### Calculated densities of states near the Fermi level of crystals that contain bismuth

In this round I calculated densities of states near the Fermi level for 6 crystals that contain bismuth using GPAW with PBEsol+D3, and I list the values here. All structures were relaxed beforehand with PBE, and I kept them fixed for the calculations reported here. I list the mean atomic mass for reference. It comes from the chemical formula, not from the calculations.

```
crystal,structure,DOS within 0.2 eV of the Fermi level (states/eV per atom),mean atomic mass (u)
LiBiS3,R-3c,0.966,62.42
InCu6Bi,Pmm2,0.299,88.13
LiBiSe3,R-3c,0.608,90.57
Cd2BiCl,R-3m,0.332,117.31
Zn2PbBi,Pm,0.414,136.73
AlInBi2,Pmmm,0.444,139.94
```

In this table, the density of states near the Fermi level and the mean atomic mass show no clear connection.